### Films with (11-20) faces: ionisation energy and band gap

The table covers 6 films with (11-20) faces. Each row gives ionisation energy and band gap as calculated with PBEsol, using GPAW. The geometries are those relaxed with HSE06, a separate step with another method.

```
crystal,crystal structure,film,ionisation energy (eV),band gap (eV)
SrTa2O6(11-20),P-31m,7.9 Å,7.49,4.109
ZnAlAsSe(11-20),R3m,4.0 Å,5.76,2.565
Zn2BeTeSe2(11-20),P3m1,9.9 Å,5.59,1.905
GaCdSbSe(11-20),R3m,15.1 Å,4.94,0.815
AlInSbAs(11-20),P3m1,13.0 Å,4.82,0.772
ScInSe2(11-20),R3m,9.6 Å,4.71,0.831
```

Crystals with a higher ionisation energy mostly have a larger band gap as well, though not without exception. Compare GaCdSbSe(11-20) with ScInSe2(11-20). The ionisation energy is 4.94 eV for GaCdSbSe(11-20) and 4.71 eV for ScInSe2(11-20). The band gap is 0.815 eV and 0.831 eV. So GaCdSbSe(11-20) has the higher ionisation energy and yet the smaller band gap. The band gap is largest for SrTa2O6(11-20), at 4.109 eV, and smallest for AlInSbAs(11-20), at 0.772 eV.